### Table of mean nearest-neighbour distance and electron affinity for films that contain fluorine

The calculations covered 16 films that contain fluorine. They were done in VASP with r2SCAN. The table records the mean nearest-neighbour distance and electron affinity for each.

```
crystal        crystal structure    film  mean nearest-neighbour distance (Å)  electron affinity (eV)
CsKF2(110)                P4/mmm  11.4 Å                                 2.74                    0.31
BeF2(0001)                P3_121   8.7 Å                                 1.50                    2.16
LaSeF(11-20)            P6_3/mmc   8.4 Å                                 2.57                    2.73
PbF2(001)               P4_12_12  12.1 Å                                 2.29                    2.04
NaBiF6(001)                Fm-3m   4.3 Å                                 2.04                    6.33
SrZnAsF(100)              P4/nmm   4.1 Å                                 2.42                    2.95
CsAsF6(11-20)                R-3   3.7 Å                                 1.91                    2.73
ZnF2(110)                 rutile   6.8 Å                                 1.97                    4.70
Cs2PtF6(110)               Fm-3m   6.3 Å                                 2.20                    3.65
LuF3(11-20)                P-3m1   3.9 Å                                 2.14                    1.84
LiF(110)               rock salt  10.1 Å                                 1.93                    0.57
CaF2(010)                 Pmc2_1   8.3 Å                                 2.23                    1.93
SrF2(110)               fluorite  12.2 Å                                 2.46                    0.48
CaZnF4(001)               I4_1/a  11.0 Å                                 1.98                    2.88
NaBF4(100)                  Cmcm  10.2 Å                                 1.55                    0.99
MgF2(101)                 rutile  10.3 Å                                 1.94                    1.75
```

Of all the crystals, NaBiF6(001) reached the largest electron affinity: 6.33 eV. CsKF2(110) had the smallest electron affinity: 0.31 eV. Electron affinity and mean nearest-neighbour distance showed no clear relation in this table. The 3 crystals that contain zinc had a mean electron affinity of 3.51 eV. The others averaged 2.12 eV.